Below are elastic constant C12 and volume per atom for 18 crystals of space group F-43m. Every value comes from SevenNet-l3i5 calculations done in SevenNet.

```
crystal     C12 (GPa)  volume per atom (Å³)
CsSrNbWO6        1141                 14.11
CoNi2Mo           238                 12.00
VFeNiGe           216                 11.91
ZnCoRuSi          186                 12.33
AlCuWMo           180                 14.80
Fe2RuSn           173                 14.59
CuPdPtSn          157                 15.99
Al4CdSnO8         137                 11.31
InCuPtSn          117                 18.42
MgIn4CdO8         111                 13.93
HfSiO4             97                 23.38
TiSiO4             95                 20.99
ZrSiO4             94                 24.07
BaNaZrTaO6         82                 14.08
MgZnAgGe           66                 18.36
LiAlNi4Se8         62                 19.46
NaNdMgHg           37                 27.14
CsRbSnCl6           7                 32.93
```

Looking down the elastic constant C12 column, the values run from 7 GPa for CsRbSnCl6 to 1141 GPa for CsSrNbWO6. There is a general tendency for a higher elastic constant C12 to come with a smaller volume per atom.

An exception is CsSrNbWO6 against Al4CdSnO8. Its elastic constant C12 is higher (1141 GPa against 137 GPa), yet its volume per atom is larger (14.11 Å³ against 11.31 Å³). For TiSiO4 95 GPa, ZrSiO4 94 GPa, HfSiO4 97 GPa, where only one element changes down a group, the elastic constant C12 goes up at some steps and down at others.